# Computed bulk modulus, volume per atom and elastic constant C13 of crystals of four elements

We report bulk modulus, volume per atom and elastic constant C13 of 10 crystals of four elements, all computed with PBEsol using VASP 6.6.1.

| crystal | structure | bulk modulus (GPa) | volume per atom (Å³) | C13 (GPa) |
|---|---|---|---|---|
| ScAl2Ga3N6 | P-4m2 | 183.0 | 11.51 | 146.5 |
| ZrPtRuSi2 | I-4m2 | 209.1 | 15.37 | 135.0 |
| BaTaNO2 | P4/mmm | 203.7 | 13.74 | 98.7 |
| Mg2HfTiO6 | R3 | 163.2 | 10.76 | 85.3 |
| CaCdC2O6 | R-3 | 90.9 | 11.84 | 68.1 |
| Cd2HgSeS2 | P3m1 | 57.7 | 26.15 | 41.3 |
| GaCuHg2Te4 | I-4 | 48.4 | 30.41 | 40.6 |
| Zn3CdTe3Se | P3m1 | 49.4 | 28.03 | 30.4 |
| AlGaIn2Sb4 | P3m1 | 47.0 | 31.75 | 24.3 |
| SnPb3Te3Se | P4/mmm | 47.6 | 31.58 | 6.3 |

Crystals with a higher bulk modulus mostly have a higher elastic constant C13 as well. Compared with ScAl2Ga3N6, ZrPtRuSi2 has a higher bulk modulus, 209.1 GPa against 183.0 GPa, but a lower elastic constant C13, 135.0 GPa against 146.5 GPa. ZrPtRuSi2 has the highest bulk modulus (209.1 GPa), AlGaIn2Sb4 the lowest (47.0 GPa).

Whether every one of these crystals can be made is not shown by these calculations. Some exist only on paper.